**Results for crystals that contain oxygen: mean nearest-neighbour distance, effective electron mass and formation energy**

Listed below are the mean nearest-neighbour distance, effective electron mass and formation energy of 7 crystals that contain oxygen, as calculated with r2SCAN+D3(BJ) in the unnamed code.

| crystal | structure | mean nearest-neighbour distance (Å) | electron mass (mₑ) | formation energy (eV/atom) |
|---|---|---|---|---|
| Sr2ScTaO6 | C2/c | 2.12 | 0.7 | -3.55 |
| Sr2CaMoO6 | I4/m | 2.08 | 1.0 | -2.97 |
| ZnSnO2 | P2_1/m | 2.03 | 0.4 | -1.35 |
| ZnAl3GaCdO8 | R3m | 1.94 | 0.3 | -2.59 |
| LiAsO2 | P3m1 | 1.91 | 1.1 | -1.43 |
| NaZr2HO5 | Cm | 1.81 | 1.3 | -2.87 |
| MgMn2O8 | P-3m1 | 1.63 | 3.1 | -1.51 |

Crystals with a larger mean nearest-neighbour distance mostly have a smaller effective electron mass. An exception: Sr2ScTaO6 has a mean nearest-neighbour distance of 2.12 Å and ZnAl3GaCdO8 one of 1.94 Å, so the mean nearest-neighbour distance of Sr2ScTaO6 is larger. Even so, the effective electron mass of Sr2ScTaO6 (0.7 mₑ) is larger than that of ZnAl3GaCdO8 (0.3 mₑ). The effective electron mass is largest for MgMn2O8 (3.1 mₑ) and smallest for ZnAl3GaCdO8 (0.3 mₑ).